Films that contain phosphorus: ionisation energy, band gap and electron affinity

The table below collects the ionisation energy, band gap and electron affinity of 13 films that contain phosphorus, all of them calculated with PBE+D3(BJ) in GPAW. The crystal structures used here had been relaxed beforehand with PBEsol.

```json
[
  {"crystal": "InBP2(11-20)", "crystal structure": "R3m", "film": "5.4 Å", "ionisation energy (eV)": 4.2, "band gap (eV)": 0.203, "electron affinity (eV)": 4.0},
  {"crystal": "BP(10-10)", "crystal structure": "wurtzite", "film": "13.8 Å", "ionisation energy (eV)": 4.9, "band gap (eV)": 0.464, "electron affinity (eV)": 4.5},
  {"crystal": "ZnPbPN(11-20)", "crystal structure": "P3m1", "film": "3.8 Å", "ionisation energy (eV)": 5.3, "band gap (eV)": 0.608, "electron affinity (eV)": 4.7},
  {"crystal": "AlGa4InAs2P4(010)", "crystal structure": "Cm", "film": "17.8 Å", "ionisation energy (eV)": 5.2, "band gap (eV)": 0.823, "electron affinity (eV)": 4.4},
  {"crystal": "Ga2InAs2P(100)", "crystal structure": "I-4m2", "film": "8.1 Å", "ionisation energy (eV)": 4.8, "band gap (eV)": 0.929, "electron affinity (eV)": 3.9},
  {"crystal": "AlGaInP3(010)", "crystal structure": "Imm2", "film": "9.9 Å", "ionisation energy (eV)": 5.3, "band gap (eV)": 0.937, "electron affinity (eV)": 4.4},
  {"crystal": "GaP(10-10)", "crystal structure": "wurtzite", "film": "13.3 Å", "ionisation energy (eV)": 5.2, "band gap (eV)": 1.390, "electron affinity (eV)": 3.8},
  {"crystal": "AlGa2As2P(11-20)", "crystal structure": "P3m1", "film": "4.0 Å", "ionisation energy (eV)": 5.5, "band gap (eV)": 1.776, "electron affinity (eV)": 3.7},
  {"crystal": "Al2GaAs2P(11-20)", "crystal structure": "P3m1", "film": "4.0 Å", "ionisation energy (eV)": 5.6, "band gap (eV)": 1.887, "electron affinity (eV)": 3.7},
  {"crystal": "GaInP2(11-20)", "crystal structure": "R3m", "film": "4.0 Å", "ionisation energy (eV)": 5.4, "band gap (eV)": 1.912, "electron affinity (eV)": 3.5},
  {"crystal": "Al3GaP4(010)", "crystal structure": "Cm", "film": "3.9 Å", "ionisation energy (eV)": 5.8, "band gap (eV)": 2.163, "electron affinity (eV)": 3.6},
  {"crystal": "AlGa2P2N(11-20)", "crystal structure": "P3m1", "film": "3.6 Å", "ionisation energy (eV)": 5.8, "band gap (eV)": 2.249, "electron affinity (eV)": 3.5},
  {"crystal": "NaPF6(001)", "crystal structure": "Fm-3m", "film": "11.7 Å", "ionisation energy (eV)": 9.3, "band gap (eV)": 7.122, "electron affinity (eV)": 2.2}
]
```

Among these crystals the band gap is largest for NaPF6(001), at 7.122 eV, and smallest for InBP2(11-20), at 0.203 eV. The band gap and the electron affinity tend to run in opposite directions: where the band gap is larger, the electron affinity is mostly smaller. Compare ZnPbPN(11-20) and InBP2(11-20). Although the band gap of ZnPbPN(11-20) is larger (0.608 eV against 0.203 eV), its electron affinity (4.7 eV) is larger than the 4.0 eV of InBP2(11-20).